The volume per atom, Poisson's ratio and elastic constant C12 given here for 7 crystals that contain gold were obtained by calculation, using PET-OMat-S as implemented in UPET.

| crystal | structure | volume per atom (Å³) | Poisson's ratio | C12 (GPa) |
|---|---|---|---|---|
| V2FeAu | P4/mmm | 14.011 | 0.41 | 173.8 |
| Au3Pd | Cu3Au type | 17.205 | 0.42 | 135.0 |
| InAg2Au | P4/mmm | 18.958 | 0.41 | 89.8 |
| CoCu2AuSn4 | P3m1 | 19.651 | 0.35 | 71.3 |
| CoAuSn2 | R3 | 20.180 | 0.37 | 86.5 |
| FeAuTe2 | P-3m1 | 21.223 | 0.39 | 46.0 |
| InAgAu4Sn6 | P3m1 | 24.836 | 0.42 | 56.6 |

As a general tendency, the volume per atom is smaller where the elastic constant C12 is higher. Not every pair follows the trend. CoAuSn2, whose elastic constant C12 is higher than that of CoCu2AuSn4 (86.5 GPa versus 71.3 GPa), has a volume per atom of 20.180 Å³, which is larger than the 19.651 Å³ found for CoCu2AuSn4. The highest elastic constant C12 in the table belongs to V2FeAu, at 173.8 GPa. The lowest belongs to FeAuTe2, at 46.0 GPa.